**Computed maximum atomic spin moment, maximum shift of a host atom and density of states near the Fermi level of selected point defects in crystals that contain manganese**

Below are the maximum atomic spin moment, maximum shift of a host atom and density of states near the Fermi level of 14 point defects in crystals that contain manganese. They were calculated, not measured. The method was PBEsol, and the program was the unnamed code.

```
crystal      crystal structure                                                        defect  max. spin moment of an atom (μB)  max. shift of a host atom (Å)  DOS within 0.4 eV of the Fermi level (states/eV per atom)
MnAl2FeRh4              P4/mmm             Mn-on-Al antisite (site 2 of 2), cell of 32 atoms                               3.6                            0.0                                                      0.527
MnGaPt                P6_3/mmc                           Mn-on-Ga antisite, cell of 36 atoms                               3.4                            0.0                                                      0.600
Ta2V3Mn                   R-3m                           Mn-on-Ta antisite, cell of 24 atoms                               2.5                            0.0                                                      0.739
MnPt5P                  P4/mmm                                  Mn vacancy, cell of 27 atoms                               3.9                            0.0                                                      0.591
V2MnFe                  P4/mmm                            Fe-on-V antisite, cell of 32 atoms                               2.5                            0.1                                                      0.854
MnInCu4                 P6_3mc                           Cu-on-Mn antisite, cell of 36 atoms                               3.9                            0.1                                                      0.374
MnSe2                     Pa-3                              H interstitial, cell of 25 atoms                               1.2                            0.1                                                      0.667
MnInO3                P6_3/mmc                     O vacancy (4-fold site), cell of 29 atoms                               3.3                            0.1                                                      0.187
MnPt8                   I4/mmm  Mn-on-Pt antisite (next to 2 Mn and 10 Pt), cell of 27 atoms                               3.7                            0.1                                                      1.070
MnCuSb                   I-4m2                           Cu-on-Sb antisite, cell of 24 atoms                               3.9                            0.1                                                      0.425
LaMnSi2                   Cmcm                    Si vacancy (3-fold site), cell of 31 atoms                               1.8                            0.1                                                      0.584
CaMn2Si4O12                 C2                     O vacancy (site 3 of 6), cell of 37 atoms                               3.2                            0.2                                                      0.097
LiMnAs                  P4/nmm                              C interstitial, cell of 25 atoms                               3.3                            0.3                                                      0.319
Mn3Ni2PtSb3               P3m1                              O interstitial, cell of 37 atoms                               3.6                            0.4                                                      0.337
```

The maximum atomic spin moments and the densities of states near the Fermi level of these crystals appear unrelated. Split the table into the 4 crystals that contain platinum and the others. The mean maximum atomic spin moment is 3.6 μB in the first group. It is 2.9 μB in the second.